For 6 crystals that contain boron, we calculated the band gap and effective electron mass with WC, using GPAW. The results are collected in the table below. Before these calculations, the structures had been relaxed with PBEsol.

| crystal | band gap (eV) | electron mass (mₑ) |
|---|---|---|
| B4Sb2AsP (I-42m) | 0.7 | 0.3 |
| Al2BSbP2 (P3m1) | 0.7 | 0.3 |
| AlGaBP3 (P3m1) | 0.8 | 0.4 |
| Al3Ga2BAs6 (P31m) | 0.6 | 0.1 |
| Al2BAsP2 (P3m1) | 0.9 | 0.3 |
| BPO4 (I-4) | 7.8 | 0.9 |

The largest effective electron mass belongs to BPO4, at 0.9 mₑ. The smallest belongs to Al3Ga2BAs6, at 0.1 mₑ. In most cases, the crystal with the larger effective electron mass also has the larger band gap.

An example that does not fit is AlGaBP3, whose effective electron mass (0.4 mₑ) is larger than that of Al2BAsP2 (0.3 mₑ), although its band gap (0.8 eV) is smaller than that of Al2BAsP2 (0.9 eV). Averaged over the 3 crystals that contain arsenic, the effective electron mass is 0.2 mₑ. For the rest it is 0.5 mₑ.